The workflow computed density of states near the Fermi level, net spin moment per atom and degree of spin polarisation near the Fermi level for 10 crystals of space group C2/m. It used r2SCAN as the method and VASP as the program. The results are collected in the following table. Before these calculations, the structures had been relaxed with PBEsol. The mean atomic mass is not a calculated result. It follows directly from the chemical formula.

| crystal | mean atomic mass (u) | DOS within 0.2 eV of the Fermi level (states/eV per atom) | net moment per atom (μB) | degree of spin polarisation (%) |
|---|---|---|---|---|
| Fe6Ru | 62.3 | 0.67 | 2.311 | 2 |
| V3Te4 | 94.7 | 0.50 | 0.959 | 21 |
| CaZrMn4Si4 | 46.3 | 0.49 | 0.864 | 22 |
| V3S4 | 40.2 | 0.28 | 0.286 | 24 |
| SrEuGa8 | 79.7 | 0.28 | 0.693 | 37 |
| V3Se4 | 67.0 | 0.36 | 0.290 | 39 |
| FeNi | 57.3 | 0.69 | 1.745 | 62 |
| Co3Ni2 | 58.8 | 0.76 | 1.361 | 65 |
| CoNi2Cu | 60.0 | 0.85 | 0.749 | 66 |
| Sr2ZrRuO6 | 46.4 | 0.25 | 0.200 | 100 |

For Fe6Ru, the net spin moment per atom is 2.311 μB. No other crystal in the table reaches this value. At the other end, Sr2ZrRuO6 has the smallest net spin moment per atom, 0.200 μB. As a rule, the net spin moment per atom is larger in crystals whose density of states near the Fermi level is higher. CoNi2Cu and Fe6Ru are an example of an exception. Although the density of states near the Fermi level of CoNi2Cu is higher, at 0.85 states/eV per atom against 0.67 states/eV per atom, its net spin moment per atom is smaller, at 0.749 μB against 2.311 μB. Consider the 3 crystals that contain vanadium. Their net spin moment per atom averages 0.512 μB. The remaining crystals average 1.132 μB. The series V3S4 0.286 μB, V3Se4 0.290 μB, V3Te4 0.959 μB replaces one element by the next one down its group. Each step raises the net spin moment per atom.